This table gives calculated values of the band gap, mean nearest-neighbour distance and formation energy for 12 crystals of four elements, obtained with r2SCAN+rVV10 in VASP 6.6.1.

```
crystal,structure,band gap (eV),mean nearest-neighbour distance (Å),formation energy (eV/atom)
ZrMoTeSe3,P3m1,0.000,2.65,-0.84
LaYAl2O6,P-3m1,4.115,1.94,-3.52
Ta2Re2Te7Se,P3m1,0.000,2.72,-0.14
LaMgNO,P4/mmm,0.578,2.33,-2.01
ZrTiPb2O6,P4/mmm,2.019,2.14,-2.70
GaGe2BiTe5,P3m1,0.000,2.92,-0.13
Ca2GeSnF8,P4mm,4.113,2.16,-3.24
AlBBiAs,P3m1,0.189,2.26,0.15
AlBSbAs,Pmm2,0.000,2.29,0.10
WMo3Te7S,Pm,0.000,2.68,-0.28
HfTaSe3S,P3m1,0.000,2.60,-1.29
ScInSi2O7,C2,4.277,1.71,-3.06
```

GaGe2BiTe5 has the largest mean nearest-neighbour distance in the table (2.92 Å). The smallest mean nearest-neighbour distance is found for ScInSi2O7 (1.71 Å). Crystals with a larger band gap tend to have a smaller mean nearest-neighbour distance. Compare LaMgNO (band gap 0.578 eV, mean nearest-neighbour distance 2.33 Å) with AlBBiAs (band gap 0.189 eV, mean nearest-neighbour distance 2.26 Å). The band gap is larger for LaMgNO, but the mean nearest-neighbour distance is larger, contrary to the tendency.